## Volume per atom and density of crystals of space group Pmm2 that contain arsenic

For 10 crystals of space group Pmm2 that contain arsenic, volume per atom and density were calculated with SevenNet-0, using SevenNet 0.13.0. Unlike the other columns, mean atomic mass needs no calculation beyond the formula.

```
crystal       mean atomic mass (u)  volume per atom (Å³)  density (g/cm³)
Lu2Ga2SbAsP2                    94                 27.81            5.583
Ga4BiAs3                        89                 25.80            5.732
AlBiAsP                         85                 27.43            5.174
Ga2In2SbAsP2                    78                 26.37            4.941
AlGaSbAs                        73                 26.72            4.558
Mg3BiAs                         71                 27.74            4.272
GaInAsN                         68                 19.70            5.762
AlGaIn2As2P2                    67                 24.80            4.503
AlInAsP                         62                 24.77            4.151
Al5GaAs6                        55                 23.55            3.844
```

A higher mean atomic mass is mostly found in crystals whose volume per atom is larger. An exception: Mg3BiAs has a larger volume per atom than Ga4BiAs3 (27.74 Å³ against 25.80 Å³), while its mean atomic mass is lower (71 u against 89 u).

The volume per atom is largest for Lu2Ga2SbAsP2, at 27.81 Å³, and smallest for GaInAsN, at 19.70 Å³. Averaged over the 4 crystals that contain indium, the volume per atom is 23.91 Å³. The remaining crystals average 26.51 Å³. Not every crystal here is known to be makeable. Calculations of this kind cannot settle that, and some of these crystals exist only on paper.